### Table of band gaps for crystals of space group Cm

This page collects the calculated band gaps of 7 crystals of space group Cm, obtained with r2SCAN in GPAW 26.7.0. Relaxation of the structures was done earlier with PBEsol, not with the method used here. The mean atomic mass follows from the formula alone and was not calculated.

```
crystal,mean atomic mass (u),band gap (eV)
Zn3CdTeSe3,84,0.90
VW3Si6Ge2,76,0.00
Ga3InN4,48,1.47
TaNb3Bi2As2,128,0.00
Ga2In4As3P3,76,0.66
Sr3CdSiGe4,77,0.00
AlGa5P6,47,1.86
```

On the whole, the band gap is smaller where the mean atomic mass is higher. One exception is Zn3CdTeSe3 compared with VW3Si6Ge2: a higher mean atomic mass (84 u against 76 u), but a larger band gap (0.90 eV against 0.00 eV). Crystals that contain gallium (3 in the table) average 1.33 eV in band gap, the rest 0.23 eV. Some of these crystals exist only on paper, and calculations like these cannot tell whether all of them can be made.